The maximum zone-centre phonon frequency without LO shift and volume per atom of crystals of space group I-42m

The table lists the maximum zone-centre phonon frequency without LO shift and volume per atom of 12 crystals of space group I-42m. All values were calculated with MACE-MPA-0 in MACE 0.3.16.

| crystal | max. phonon at Γ, no LO shift (cm⁻¹) | volume per atom (Å³) |
|---|---|---|
| ScAl2GaO6 | 1007 | 9.60 |
| CrBi2O6 | 886 | 15.42 |
| LiHf2SbO6 | 802 | 13.11 |
| LaSc2FeO6 | 776 | 12.44 |
| LaYSc2O6 | 746 | 13.02 |
| NaLaSn2O6 | 717 | 13.27 |
| KLaNb2O6 | 632 | 13.32 |
| ZrTi2PbO6 | 555 | 11.92 |
| ZnAu2SnS4 | 279 | 23.17 |
| HfTa3Se8 | 213 | 22.26 |
| ZnAu2SnSe4 | 185 | 26.97 |
| ZnAu2SnTe4 | 155 | 32.76 |

In maximum zone-centre phonon frequency without LO shift, ScAl2GaO6 leads the table with 1007 cm⁻¹. ZnAu2SnTe4 comes last with 155 cm⁻¹. The maximum zone-centre phonon frequency without LO shift tends to fall as the volume per atom rises. It is mostly lower where the volume per atom is larger. CrBi2O6 and ZrTi2PbO6 break the tendency. With 15.42 Å³, the volume per atom of CrBi2O6 is larger than the 11.92 Å³ of ZrTi2PbO6. Its maximum zone-centre phonon frequency without LO shift, 886 cm⁻¹, is higher than the 555 cm⁻¹ of ZrTi2PbO6. In the series ZnAu2SnS4 279 cm⁻¹, ZnAu2SnSe4 185 cm⁻¹, ZnAu2SnTe4 155 cm⁻¹, one element changes, going down a group. The maximum zone-centre phonon frequency without LO shift falls at each step. Of the crystals listed, 8 contain oxygen. Their maximum zone-centre phonon frequency without LO shift averages 765 cm⁻¹, against 208 cm⁻¹ for the others.